## Computed maximum zone-centre phonon frequency without LO shift and formation energy for crystals of three elements

Calculated maximum zone-centre phonon frequency without LO shift and formation energy (method SevenNet-l3i5+D3(BJ), code SevenNet) are tabulated for 11 crystals of three elements. Mean atomic masses are taken from the chemical formula, not calculated.

```
crystal,structure,mean atomic mass (u),"max. phonon at Γ, no LO shift (cm⁻¹)",formation energy (eV/atom)
CuAgI2,P3m1,106.30,147.0,-0.3075
ZnB2I8,P-3m1,100.20,617.3,-0.3078
Cd2AsCl,R3m,83.80,217.0,-0.3663
CaIn2Te4,I-4,111.45,174.1,-0.5868
Al4Se3S,P3m1,47.11,534.8,-0.7172
LiAsO2,R-3m,28.46,559.0,-1.2223
ZrHf2S6,C2/m,71.17,339.2,-1.6772
LaH2F,P6/mmm,39.98,1507.0,-1.7089
Li3AgF4,R-3m,25.59,553.6,-2.5258
LiScO2,R-3m,20.97,852.2,-2.9080
La5AlO9,R3,57.70,671.6,-3.4067
```

Crystals with a higher maximum zone-centre phonon frequency without LO shift tend to have a lower mean atomic mass. Compare ZnB2I8 and Al4Se3S: maximum zone-centre phonon frequency without LO shift 617.3 cm⁻¹ and 534.8 cm⁻¹, mean atomic mass 100.20 u and 47.11 u. Despite the higher maximum zone-centre phonon frequency without LO shift, ZnB2I8 has the higher mean atomic mass. Likewise, La5AlO9 has a higher maximum zone-centre phonon frequency without LO shift than Li3AgF4 (671.6 cm⁻¹ vs. 553.6 cm⁻¹) but the higher mean atomic mass of the two (57.70 u vs. 25.59 u).